Values of mean nearest-neighbour distance, Debye temperature and longitudinal speed of sound are given for 6 crystals that contain silicon. They were obtained from SevenNet-l3i5 calculations run in SevenNet 0.13.0.

```
crystal,structure,mean nearest-neighbour distance (Å),elastic Debye temperature (K),longitudinal speed of sound (km/s)
Mg4Si2GeSnO12,P1,1.785,467.8,6.2
ZrW3Si5,Cm,2.586,333.6,5.2
TiV3Co2Pd2Si4,Pm,2.374,430.3,6.3
HfIn2SiO7,Cm,1.847,360.1,5.3
ScGaSiGeO7,P1,1.762,531.1,7.0
HfNbSiC,R3m,2.355,413.2,5.7
```

The mean nearest-neighbour distance ranges from 1.762 Å for ScGaSiGeO7 to 2.586 Å for ZrW3Si5. A larger mean nearest-neighbour distance mostly goes with a lower Debye temperature in these crystals. The trend does not hold for TiV3Co2Pd2Si4 relative to HfIn2SiO7: mean nearest-neighbour distance 2.374 Å against 1.847 Å, Debye temperature 430.3 K against 360.1 K. The crystal with the larger mean nearest-neighbour distance thus has the higher Debye temperature.